Density and mean nearest-neighbour distance across crystals of space group Pm

I calculated the density and mean nearest-neighbour distance for 10 crystals of space group Pm with PET-OMAD-S, using UPET 0.3.1, and put the results in the table below. The mean atomic mass column comes straight from the formula, not from the calculations.

```
crystal     density (g/cm³)  mean nearest-neighbour distance (Å)  mean atomic mass (u)
Ga3AlAs4                4.9                               2.4509                 66.98
Bi3Sb                   9.3                               3.0219                187.17
GaInAs2                 5.5                               2.5086                 83.60
Ni3PdSn4                9.3                               2.5544                 94.67
AuPt                   20.5                               2.7964                196.03
Cd4Te3Se                5.8                               2.7244                113.93
Hg4SeS3                 7.8                               2.5522                122.19
Ti3NbSi3Ge              5.5                               2.5803                 49.17
Ga7BAs8                 5.3                               2.3294                 68.64
SbAs3                   6.2                               2.5909                 86.63
```

There is a general tendency for the density to be higher where the mean atomic mass is higher, with some exceptions. One exception is Hg4SeS3 compared with Ni3PdSn4: the mean atomic mass of Hg4SeS3 is higher (122.19 u against 94.67 u), but its density is lower, at 7.8 g/cm³ against 9.3 g/cm³.

Even though its atoms are heavier, Hg4SeS3 comes out less dense than Ni3PdSn4. The reason is the volume per atom, 26.15 Å³ for Hg4SeS3 versus 16.85 Å³ for Ni3PdSn4. Since density is mean atomic mass divided by that volume, the extra room more than cancels the extra mass. The density ranges from 4.9 g/cm³ for Ga3AlAs4 up to 20.5 g/cm³ for AuPt.